### Computed band gap, mean nearest-neighbour distance and density of crystals that contain potassium

The table lists the band gap, mean nearest-neighbour distance and density of 7 crystals that contain potassium, which we calculate with vdW-DF3-opt2 in Quantum ESPRESSO. The mean atomic mass does not come from the calculations but follows from the formula.

| crystal | band gap (eV) | mean atomic mass (u) | mean nearest-neighbour distance (Å) | density (g/cm³) |
|---|---|---|---|---|
| KNbSe3 (cubic perovskite) | 0.00 | 73.8 | 2.751 | 4.669 |
| KNbS3 (cubic perovskite) | 0.00 | 45.6 | 2.619 | 3.348 |
| KGaS2 (I-42d) | 2.37 | 43.2 | 2.500 | 2.914 |
| KNbO3 (cubic perovskite) | 1.54 | 36.0 | 2.167 | 4.663 |
| KAs4IO6 (P6/mmm) | 2.38 | 46.8 | 2.101 | 4.172 |
| KAs4BrO6 (P6/mmm) | 2.88 | 42.9 | 2.091 | 3.936 |
| KAs4ClO6 (P6/mmm) | 3.15 | 39.2 | 2.086 | 3.640 |

Going down the group in KAs4ClO6 3.15 eV, KAs4BrO6 2.88 eV, KAs4IO6 2.38 eV, the band gap decreases every time. Crystals with a larger band gap mostly have a smaller mean nearest-neighbour distance. One exception involves KGaS2 and KNbO3. The band gap of KGaS2 is larger (2.37 eV against 1.54 eV), but its mean nearest-neighbour distance is larger (2.500 Å against 2.167 Å). Splitting the table, we find a mean band gap of 0.51 eV for the 3 crystals that contain niobium and of 2.69 eV for all others.